The table below lists the maximum atomic spin moment and density of states near the Fermi level of 12 point defects in crystals that contain iron, all calculated with PBEsol in Quantum ESPRESSO 7.5.

| crystal | crystal structure | defect | max. spin moment of an atom (μB) | DOS within 0.4 eV of the Fermi level (states/eV per atom) |
|---|---|---|---|---|
| FeNiPt | P3m1 | 25% Ga | 2.74 | 0.92 |
| Li3FeN2 | Ibam | Fe vacancy, cell of 23 atoms | 1.33 | 0.33 |
| AlFe2B2 | Cmmm | 25% N | 0.99 | 0.62 |
| FeNiB2 | Amm2 | 16.7% Co | 0.92 | 0.48 |
| FeSb | Cmcm | P-doped, cell of 32 atoms | 1.61 | 0.84 |
| Fe7Co | Im-3m | Pd-doped, cell of 32 atoms | 2.53 | 0.81 |
| GeFe2O4 | spinel | Fe vacancy, cell of 27 atoms | 3.50 | 0.33 |
| TaFe2 | P6_3/mmc | 12.5% Zn | 1.43 | 1.06 |
| HfFe2 | cubic Laves | 25% Zr | 1.82 | 0.85 |
| TiFeH2 | Cmmm | 25% Al | 1.02 | 0.55 |
| Al2Fe3Cu3 | R-3m | 16.7% Co | 2.49 | 0.78 |
| FeCo5 | P-6m2 | 20% Al | 2.33 | 1.04 |

Comparing the density of states near the Fermi level with the maximum atomic spin moment gave no clear pattern for this set. The Fe vacancy in GeFe2O4 came out with the largest maximum atomic spin moment (3.50 μB), while FeNiB2 with 16.7% Co had the smallest maximum atomic spin moment (0.92 μB).